Below, 18 point defects in crystals that contain oxygen with their maximum atomic spin moment and distance to the site's neighbours, each value calculated at the PBEsol level in the unnamed plane-wave code.

```
crystal    crystal structure                      defect  max. spin moment of an atom (μB)  mean distance to neighbours (Å)
Ba2LaNbO6               C2/m                    16.7% Sn                              0.06                            2.079
SiO2                    C2/c                    8.33% Br                              0.14                            2.539
ZnO                 wurtzite                     4.17% N                              0.25                            1.925
ZrSiO4                I4_1/a  As-doped, cell of 24 atoms                              0.29                            2.243
TiNbO4                 I-4m2  Zr-doped, cell of 30 atoms                              0.35                            2.083
Mg2V2O7                 C2/m   P-doped, cell of 33 atoms                              0.36                            2.202
ZrO2                I4_1/amd   P-doped, cell of 30 atoms                              0.37                            2.512
BaNiO2                  Cmcm                    12.5% Al                              0.37                            1.852
Y2O3                   P-3m1                    5.56% As                              0.37                            2.694
ThHfSi2O8              I-4m2   N-doped, cell of 36 atoms                              0.44                            1.705
ZrHf3O8                 Pmm2                     3.12% N                              0.44                            2.104
In2CuO4               spinel  Zn-doped, cell of 28 atoms                              0.66                            2.119
ZnAl2O4               spinel  Ni-doped, cell of 56 atoms                              0.74                            1.959
VO2                 P4_2/mnm  Ti-doped, cell of 24 atoms                              0.92                            1.954
GeNi2O4               spinel   H-doped, cell of 28 atoms                              1.57                            1.640
LiCo2O4                 Imma  Cu-doped, cell of 28 atoms                              2.23                            1.979
Li6BrClO2             P4/mmm  Mn-doped, cell of 30 atoms                              2.92                            1.915
La2BiO2               I4/mmm  Mo-doped, cell of 25 atoms                              3.33                            3.809
```

Of all entries, Mo-doped La2BiO2 has the largest distance to the site's neighbours, at 3.809 Å. H-doped GeNi2O4 has the smallest, at 1.640 Å. Knowing the distance to the site's neighbours of a crystal here tells you little about its maximum atomic spin moment.